# Results for crystals of space group Pmma: lattice parameter b, band gap and mean nearest-neighbour distance

We calculate the lattice parameter b, band gap and mean nearest-neighbour distance of 6 crystals of space group Pmma with r2SCAN+rVV10, using the unnamed code, and collect the results in the table below.

```
crystal,b (Å),band gap (eV),mean nearest-neighbour distance (Å)
VCrB4,3.03,0.00,1.9014
VWB4,3.12,0.00,1.9282
TaVB4,3.17,0.00,1.9389
WMoS4,3.17,0.99,2.4020
WMoSe4,3.30,1.00,2.5269
ZrTiO4,3.88,2.44,1.9811
```

The lattice parameter b and the mean nearest-neighbour distance tend to move together: where the lattice parameter b is larger, the mean nearest-neighbour distance is usually larger too. A case that does not fit is the comparison of ZrTiO4 (lattice parameter b 3.88 Å, mean nearest-neighbour distance 1.9811 Å) with WMoS4 (lattice parameter b 3.17 Å, mean nearest-neighbour distance 2.4020 Å), where the larger lattice parameter b is accompanied by a smaller mean nearest-neighbour distance.